# Computed band gaps of selected crystals that contain lutetium

The table lists the band gaps of 15 crystals that contain lutetium, calculated with r2SCAN in VASP. Relaxation of the structures had been carried out beforehand with PBEsol. The column of mean atomic mass is derived from the chemical formula alone.

| crystal | mean atomic mass (u) | band gap (eV) |
|---|---|---|
| LuYAl2O6 (P-3m1) | 41 | 4.44 |
| LaLuSc2O6 (R32) | 50 | 4.45 |
| LuNbO4 (P2_1) | 55 | 3.18 |
| Lu2YScO6 (P4/mmm) | 58 | 0.87 |
| LuY3S3O3 (Pm) | 59 | 2.45 |
| LuYO3 (P-3m1) | 62 | 4.81 |
| LaLuIn2O6 (R32) | 64 | 3.38 |
| LuIn2BiO6 (P-3m1) | 71 | 1.55 |
| LuCu2Si2 (I4/mmm) | 72 | 0.00 |
| LuRuB (P-62m) | 96 | 0.00 |
| LuAlNiRe (F-43m) | 112 | 0.00 |
| Lu4CdNi (F-43m) | 145 | 0.00 |
| Lu4Ag2AuRu (R-3m) | 152 | 0.00 |
| LuBi (rock salt) | 192 | 0.00 |
| LuPtBi (P4_2/mmc) | 193 | 0.00 |

Averaged over the 8 crystals that contain oxygen, the band gap is 3.14 eV. For the remaining crystals the average is 0.00 eV. Crystals with a larger band gap tend to have a lower mean atomic mass, though not without exceptions. One departure from this is found for LuYO3 compared with LuNbO4. The band gap is larger for LuYO3 (4.81 eV against 3.18 eV), but the mean atomic mass is higher (62 u against 55 u). Another exception is given by LaLuIn2O6 and Lu2YScO6. Although LaLuIn2O6 has a larger band gap than Lu2YScO6, 3.38 eV versus 0.87 eV, a mean atomic mass of 64 u is computed for it, which is higher than the 58 u of Lu2YScO6.